Below are the band gap and ionisation energy of 12 films with (11-20) faces, all calculated with r2SCAN using VASP 6.6.1. Before these calculations, I relaxed the crystal structures with PBEsol.

| crystal | crystal structure | film | band gap (eV) | ionisation energy (eV) |
|---|---|---|---|---|
| Al2O3(11-20) | R-3 | 9.6 Å | 4.39 | 7.7 |
| Ge(11-20) | P6_3/mmc | 12.0 Å, H-capped | 1.14 | 4.5 |
| In2AsN(11-20) | R3m | 3.9 Å | 1.62 | 5.4 |
| AgBr(11-20) | wurtzite | 17.4 Å | 1.80 | 6.4 |
| KBiS2(11-20) | – | 10 Å, K at the surface | 1.47 | 4.5 |
| BaLiBi(11-20) | P-6m2 | 9.7 Å | 0.40 | 2.8 |
| GaInBiAs(11-20) | R3m | 8.8 Å | 0.83 | 4.6 |
| Al2Ga3P5(11-20) | R3m | 7.7 Å | 1.53 | 5.8 |
| Zn4TeS3(11-20) | P3m1 | 5.9 Å | 2.56 | 5.9 |
| Ga3AsP2(11-20) | P3m1 | 5.8 Å | 0.53 | 5.5 |
| MgO2(11-20) | R-3m | 6.3 Å | 3.00 | 5.0 |
| SnPbSeS(11-20) | P3m1 | 8.2 Å | 0.91 | 4.6 |

Of the crystals in the table, Al2O3(11-20) has the largest band gap, at 4.39 eV, and BaLiBi(11-20) has the smallest band gap, at 0.40 eV. Where the band gap is larger, the ionisation energy is mostly higher too. Against this trend, KBiS2(11-20) has an ionisation energy of 4.5 eV, which is lower than the 5.5 eV of Ga3AsP2(11-20), although its band gap of 1.47 eV is larger than the 0.53 eV of Ga3AsP2(11-20). The same kind of exception appears when I compare MgO2(11-20) with Al2Ga3P5(11-20). The band gap of MgO2(11-20) is 3.00 eV and that of Al2Ga3P5(11-20) is 1.53 eV, so MgO2(11-20) has the larger band gap. Even so, the ionisation energy of MgO2(11-20) (5.0 eV) is lower than that of Al2Ga3P5(11-20) (5.8 eV). The mean band gap is 0.90 eV for the 3 crystals that contain bismuth and 1.94 eV for all other crystals in the table.